Here we look at 13 films with (100) faces that contain nitrogen. For each one, the surface energy, work function and mean nearest-neighbour distance were computed with PBEsol, using the unnamed code, and the results are collected in the table.

```
crystal         crystal structure    film  surface energy (J/m²)  work function (eV)  mean nearest-neighbour distance (Å)
Sc4AlN5(100)                 C2/m   4.5 Å                  3.660               3.531                               1.9576
Ta2CN(100)                   Imm2   6.0 Å                  3.169               4.416                               2.0937
TaNb3N4(100)                 Imm2   7.4 Å                  2.930               4.058                               2.0902
Ti5NbN6(100)                 C2/m  13.5 Å                  2.858               3.353                               2.0612
ZrTi4N5(100)                 C2/m  13.1 Å                  2.855               3.820                               2.0236
Zr3HfN4(100)                 Imm2   4.7 Å                  2.778               3.657                               2.1055
Sc3In2N5(100)                C2/m  13.8 Å                  2.458               5.116                               2.1730
YSc2In2N5(100)               C2/m   9.4 Å                  2.275               5.096                               2.1704
TiMoN(100)                   Imma   4.1 Å                  2.215               3.571                               2.0083
WMoN2(100)                   Pmm2  10.0 Å                  2.148               4.442                               2.1233
Hf4N3(100)                 I4/mmm   6.7 Å                  1.779               2.808                               2.1870
Ga3Sb2N(100)                I-4m2   5.8 Å                  0.418               4.547                               2.3014
Cs2NF(100)                   Imm2   5.6 Å                 -1.133               1.574                               2.4746
```

For work function, the table runs from 1.574 eV for Cs2NF(100) up to 5.116 eV for Sc3In2N5(100). Knowing the mean nearest-neighbour distance of a crystal in this table tells you little about its work function.